# Crystals that contain caesium: minimum direct gap and effective hole mass

Below are the minimum direct gap and effective hole mass of 14 crystals that contain caesium. All values were calculated at the SCAN level with VASP.

```json
[
  {"crystal": "CsScF4", "structure": "I-4m2", "minimum direct gap (eV)": 7.2, "hole mass (mₑ)": 5.234},
  {"crystal": "CsCaBr3", "structure": "cubic perovskite", "minimum direct gap (eV)": 5.4, "hole mass (mₑ)": 1.378},
  {"crystal": "CsLiSe", "structure": "P4/nmm", "minimum direct gap (eV)": 2.8, "hole mass (mₑ)": 1.032},
  {"crystal": "Cs2AgBiBr6", "structure": "Fm-3m", "minimum direct gap (eV)": 2.5, "hole mass (mₑ)": 0.364},
  {"crystal": "Cs2PtCl6", "structure": "Fm-3m", "minimum direct gap (eV)": 2.4, "hole mass (mₑ)": 3.529},
  {"crystal": "CsAu3Se2", "structure": "P-3m1", "minimum direct gap (eV)": 2.4, "hole mass (mₑ)": 0.562},
  {"crystal": "CsAu3Te2", "structure": "P-3m1", "minimum direct gap (eV)": 2.3, "hole mass (mₑ)": 0.719},
  {"crystal": "CsPbCl3", "structure": "cubic perovskite", "minimum direct gap (eV)": 2.3, "hole mass (mₑ)": 0.201},
  {"crystal": "CsPbBr3", "structure": "cubic perovskite", "minimum direct gap (eV)": 1.9, "hole mass (mₑ)": 0.164},
  {"crystal": "CsPbI2Br", "structure": "P4/mmm", "minimum direct gap (eV)": 1.6, "hole mass (mₑ)": 0.147},
  {"crystal": "CsLi2Sb", "structure": "Heusler", "minimum direct gap (eV)": 1.5, "hole mass (mₑ)": 0.250},
  {"crystal": "CsGeI2Br", "structure": "P4/mmm", "minimum direct gap (eV)": 0.5, "hole mass (mₑ)": 0.052},
  {"crystal": "CsGeI3", "structure": "cubic perovskite", "minimum direct gap (eV)": 0.5, "hole mass (mₑ)": 0.043},
  {"crystal": "CsSnI2Br", "structure": "P4/mmm", "minimum direct gap (eV)": 0.4, "hole mass (mₑ)": 0.040}
]
```

The effective hole mass and the minimum direct gap broadly rise together. Crystals with a larger effective hole mass mostly also have a larger minimum direct gap. An exception is Cs2PtCl6: its effective hole mass (3.529 mₑ) is larger than that of CsLiSe (1.032 mₑ), yet its minimum direct gap (2.4 eV) is smaller than that of CsLiSe (2.8 eV). The same departure from the tendency appears for CsAu3Te2 and Cs2AgBiBr6. Although CsAu3Te2 has the larger effective hole mass of the two (0.719 mₑ versus 0.364 mₑ), its minimum direct gap is smaller: 2.3 eV against 2.5 eV. CsSnI2Br shows the smallest effective hole mass (0.040 mₑ), and CsScF4 the largest (5.234 mₑ).